Table of band gaps for crystals of two elements

This table holds calculated values, not measured ones: the band gaps of 6 crystals of two elements, obtained with G0W0@PBE in VASP. For the structures themselves I relied on a prior relaxation with PBEsol. Unlike the other columns, the mean atomic mass follows from the formula alone.

```
crystal	structure	mean atomic mass (u)	band gap (eV)
TiO2	Pbcn	27	4.07
GeO2	Pbcn	35	3.79
Li3As	P6/mmm	24	1.85
SiTe2	I-42d	94	1.46
Mg3Sb2	Pn-3m	63	0.97
HgTe	P3_221	164	0.64
```

The largest band gap in the table belongs to TiO2, at 4.07 eV, and the smallest to HgTe, at 0.64 eV. Crystals with a higher mean atomic mass mostly have a smaller band gap. The tendency does not hold for TiO2 and Li3As. The mean atomic mass of TiO2 is 27 u and that of Li3As is 24 u, but the band gap of TiO2, 4.07 eV, is larger than the 1.85 eV of Li3As.